Calculated bulk modulus, Fermi velocity and shear modulus for crystals of two elements

This table covers 10 crystals of two elements. Its columns give the bulk modulus, Fermi velocity and shear modulus. The numbers come from r2SCAN calculations run in VASP 6.6.1.

| crystal | bulk modulus (GPa) | mean Fermi velocity (×10⁵ m/s) | shear modulus (GPa) |
|---|---|---|---|
| MgCd (R-3m) | 47.04 | 12.8 | 16.33 |
| LaCd (CsCl type) | 46.26 | 3.0 | 19.28 |
| Li3Ge (Fm-3m) | 35.00 | 7.7 | 25.02 |
| PdSe (rock salt) | 120.56 | 9.5 | 29.95 |
| PdSi (NiAs type) | 160.06 | 7.1 | 32.89 |
| TaCd3 (Cu3Au type) | 113.18 | 5.6 | 53.08 |
| ZrAl3 (Cu3Au type) | 111.59 | 7.6 | 74.64 |
| NbSe (NiAs type) | 155.84 | 5.0 | 81.91 |
| TaS (I4_1md) | 209.95 | 5.4 | 101.61 |
| NbP (NiAs type) | 190.02 | 3.7 | 109.70 |

Let us start with the bulk modulus. TaS has the highest bulk modulus in the table, at 209.95 GPa. Li3Ge has the lowest, at 35.00 GPa. Now compare the bulk modulus with the shear modulus. Crystals with a higher bulk modulus mostly have a higher shear modulus as well. This is a tendency, not a strict rule. Here is one exception. The bulk modulus of MgCd is 47.04 GPa, and that of Li3Ge is 35.00 GPa. So MgCd has the higher bulk modulus. But the shear modulus of MgCd is lower: 16.33 GPa, compared with 25.02 GPa for Li3Ge. Take the 3 crystals that contain cadmium. Their bulk modulus averages 68.83 GPa. The other crystals average 140.43 GPa.